This table gives calculated band gap and volume per atom for 11 crystals of space group R3m that contain selenium. The calculations used LDA and were run in CP2K 2026.2. Calculations with LDA generally underestimate band gaps compared with measurement. It remains open, from calculations like these, whether each crystal can be made. Some of them exist only on paper.

```json
[
  {"crystal": "Sc3InSe3S3", "band gap (eV)": 1.0, "volume per atom (Å³)": 21.79},
  {"crystal": "HgPbSeS", "band gap (eV)": 0.0, "volume per atom (Å³)": 23.30},
  {"crystal": "Mg2SeS", "band gap (eV)": 2.4, "volume per atom (Å³)": 24.12},
  {"crystal": "Zn4SnTe4Se", "band gap (eV)": 0.0, "volume per atom (Å³)": 24.61},
  {"crystal": "Cd2Hg3Se2S3", "band gap (eV)": 0.0, "volume per atom (Å³)": 25.91},
  {"crystal": "GeBi2Se4", "band gap (eV)": 0.1, "volume per atom (Å³)": 26.23},
  {"crystal": "Sb2TeSeS", "band gap (eV)": 0.2, "volume per atom (Å³)": 26.27},
  {"crystal": "YSbTeSe", "band gap (eV)": 0.0, "volume per atom (Å³)": 28.02},
  {"crystal": "In4TeSe2S", "band gap (eV)": 0.1, "volume per atom (Å³)": 28.74},
  {"crystal": "CdHg6Te4Se3", "band gap (eV)": 0.0, "volume per atom (Å³)": 31.32},
  {"crystal": "Cd4PbTe4Se", "band gap (eV)": 0.5, "volume per atom (Å³)": 34.10}
]
```

Among these crystals, Cd4PbTe4Se shows the largest volume per atom (34.10 Å³), while Sc3InSe3S3 shows the smallest (21.79 Å³). No clear relation between the volume per atom and the band gap is apparent in this table. For the 3 crystals that contain cadmium, the mean volume per atom comes to 30.44 Å³, whereas the other crystals average 25.38 Å³.